### Band gap, ionisation energy and mean nearest-neighbour distance for sheets that contain zirconium, as calculated

For 7 sheets that contain zirconium, the table gives the band gap, ionisation energy and mean nearest-neighbour distance. These are calculated values, obtained with r2SCAN in GPAW.

| crystal | band gap (eV) | ionisation energy (eV) | mean nearest-neighbour distance (Å) |
|---|---|---|---|
| ZrHfSn2S8 | 1.683 | 7.0 | 2.542 |
| ZrHf3S8 | 1.619 | 6.8 | 2.548 |
| ZrHf3SeS7 | 1.427 | 6.5 | 2.556 |
| ZrCl2 | 0.761 | 4.7 | 2.623 |
| ZrSe2 | 0.898 | 6.0 | 2.695 |
| ZrBr2 | 0.724 | 4.6 | 2.763 |
| ZrI2 | 0.526 | 4.3 | 2.947 |

- If we rank the crystals by ionisation energy and then by band gap, the two rankings agree completely.
- The ionisation energy is highest for ZrHfSn2S8, at 7.0 eV, and lowest for ZrI2, at 4.3 eV.
- Averaged over the 3 crystals that contain sulfur, the ionisation energy is 6.8 eV, compared with 4.9 eV for the remaining crystals.